For 14 crystals that contain ruthenium, density, mean nearest-neighbour distance and formation energy were calculated with PBEsol using VASP 6.6.1. The results are given below. Mean atomic masses are obtained from the formulas, not from the calculations.

| crystal | density (g/cm³) | mean atomic mass (u) | mean nearest-neighbour distance (Å) | formation energy (eV/atom) |
|---|---|---|---|---|
| NbRu (Cmmm) | 10.449 | 97.0 | 2.641 | -0.0592 |
| Ti2TaRu3 (Cmmm) | 11.009 | 96.6 | 2.657 | -0.6117 |
| Pt4RuMoSi6 (Pm) | 11.021 | 95.5 | 2.428 | -0.6852 |
| Al6CoPtRu4 (P4/mmm) | 8.699 | 68.3 | 2.546 | -0.7164 |
| Al4RuOs (C2/m) | 8.047 | 66.5 | 2.588 | -0.6073 |
| RuSi (NiAs type) | 7.686 | 64.6 | 2.412 | -0.4286 |
| NiPdRu2Si4 (Pm) | 7.521 | 59.9 | 2.375 | -0.6408 |
| RuWO4 (P-42_1m) | 8.990 | 58.2 | 1.938 | -1.6912 |
| Al6Co2RhRu3 (P2/m) | 7.542 | 57.2 | 2.512 | -0.7115 |
| RuSbO3 (R3c) | 7.994 | 54.2 | 2.076 | -1.0086 |
| Al2CoRu (P4mm) | 7.218 | 53.5 | 2.507 | -0.6126 |
| PdRuSi4 (R-3m) | 5.799 | 53.3 | 2.432 | -0.3539 |
| Ba3CaRu2O9 (P-3m1) | 6.550 | 53.2 | 2.133 | -2.2210 |
| Sr2RuSnO6 (P4/mmm) | 6.435 | 49.1 | 2.143 | -2.0693 |

Crystals with a larger mean nearest-neighbour distance mostly have a higher formation energy as well. Al6CoPtRu4 and RuSi deviate from this tendency. Al6CoPtRu4 has the larger mean nearest-neighbour distance of the two (2.546 Å against 2.412 Å), yet its formation energy is lower than that of RuSi (-0.7164 eV/atom against -0.4286 eV/atom). The largest mean nearest-neighbour distance in the table belongs to Ti2TaRu3 (2.657 Å), the smallest to RuWO4 (1.938 Å).